This table gives calculated values of the band gap, mean nearest-neighbour distance and maximum zone-centre phonon frequency without LO shift for 13 crystals of space group P4mm. All values come from PBE calculations run in VASP.

| crystal | band gap (eV) | mean nearest-neighbour distance (Å) | max. phonon at Γ, no LO shift (cm⁻¹) |
|---|---|---|---|
| BaSr2AsP | 1.156 | 2.997 | 247 |
| TiCoAuMo | 0.000 | 2.625 | 262 |
| AlCoAgPt | 0.000 | 2.576 | 271 |
| SrHfSb2S2 | 0.000 | 2.759 | 275 |
| TiAlNiCu | 0.000 | 2.544 | 287 |
| TaAlCu2 | 0.000 | 2.598 | 305 |
| KIn2SbC | 0.000 | 2.616 | 329 |
| KIn2AsC | 0.000 | 2.552 | 332 |
| BaMg2AsP | 1.124 | 2.703 | 362 |
| KIn2PC | 0.000 | 2.523 | 362 |
| KNbSO2 | 1.665 | 2.207 | 483 |
| YSc2GaN4 | 0.331 | 2.153 | 597 |
| MgTiO3 | 2.921 | 1.887 | 825 |

As a tendency, a crystal with a larger mean nearest-neighbour distance has a lower maximum zone-centre phonon frequency without LO shift. BaMg2AsP and TiAlNiCu go against this tendency. The mean nearest-neighbour distance is 2.703 Å for BaMg2AsP and 2.544 Å for TiAlNiCu, so it is larger for BaMg2AsP, but the maximum zone-centre phonon frequency without LO shift of BaMg2AsP is higher: 362 cm⁻¹ compared with 287 cm⁻¹. The maximum zone-centre phonon frequency without LO shift ranges from 247 cm⁻¹ for BaSr2AsP to 825 cm⁻¹ for MgTiO3.

Calculations of this kind do not tell us whether all of these crystals can be made. Some of them exist only on paper.